The table lists the static permittivity and shear modulus of 7 crystals that contain oxygen, all calculated with r2SCAN+D3(BJ) in the unnamed plane-wave code.

```
crystal    structure  static relative permittivity  shear modulus (GPa)
TiO2        I4_1/amd                            45                62.32
Y2O3           P-3m1                            18                54.81
NaNbO3           R-3                            14                45.40
MgSnO3           R-3                            10                86.81
Au2C2SN2O         Pm                             5                 4.95
PH13C16O2        P-1                             4                 5.74
TiO2          rutile                           303               119.53
```

At the top of the static permittivity range stands TiO2 (rutile) with 303. At the bottom stands PH13C16O2 with 4. Crystals with a higher shear modulus mostly have a higher static permittivity as well. Compare MgSnO3 and Y2O3: the shear modulus is 86.81 GPa for MgSnO3 and 54.81 GPa for Y2O3, while the static permittivity is 10 and 18. Against the tendency, the static permittivity of MgSnO3 is lower.